# Computed band gaps for crystals with the zinc-blende structure

The band gaps reported here for 6 crystals with the zinc-blende structure are calculated values. They were obtained with SIESTA, using PBEsol. The geometries were not relaxed in these calculations but had been optimized earlier with PBE. The mean atomic mass depends only on the chemical formula and is therefore not a result of the calculations.

| crystal | band gap (eV) | mean atomic mass (u) |
|---|---|---|
| TlAs | 0.0 | 139.65 |
| GaAs | 0.2 | 72.32 |
| RuSi | 0.3 | 64.58 |
| TiC | 0.4 | 29.94 |
| GaP | 1.5 | 50.35 |
| GaN | 1.6 | 41.87 |

The mean atomic masses and band gaps in the table are broadly anticorrelated: crystals with a higher mean atomic mass mostly show a smaller band gap. Counter to this tendency, the band gap of GaP (1.5 eV) is larger than that of TiC (0.4 eV), even though the mean atomic mass of GaP is higher (50.35 u vs 29.94 u).

A monotonic decrease of the band gap is found down the group in the series GaN 1.6 eV, GaP 1.5 eV, GaAs 0.2 eV. With 1.6 eV, GaN has the largest band gap of all crystals in the table, whereas the band gap of TlAs is smallest, at 0.0 eV. When the crystals are divided according to whether they contain gallium, the mean band gap is 1.1 eV for the 3 that do and 0.2 eV for those that do not.